# Calculated density and volume per atom for crystals that contain cadmium

The density and volume per atom of 6 crystals that contain cadmium, calculated at the BLYP+D3(BJ) level with the unnamed plane-wave code, are listed in the table. Unlike the other quantities, the mean atomic mass is fixed by the chemical formula and requires no calculation.

```
crystal,structure,mean atomic mass (u),density (g/cm³),volume per atom (Å³)
CdF2,fluorite,50.1,6.2,13.53
CdO,rock salt,64.2,8.0,13.34
CdS,zinc blende,72.2,4.8,25.22
CdSe,rock salt,95.7,7.0,22.79
CdSe,wurtzite,95.7,5.5,28.63
CdTe,zinc blende,120.0,5.8,34.52
```

As a general tendency, crystals whose volume per atom is larger also have a higher mean atomic mass. An exception is provided by CdF2 and CdO: CdF2 has the larger volume per atom (13.53 Å³ against 13.34 Å³), yet its mean atomic mass is lower (50.1 u against 64.2 u). The upper end of the volume per atom range is occupied by CdTe (34.52 Å³) and the lower end by CdO (13.34 Å³).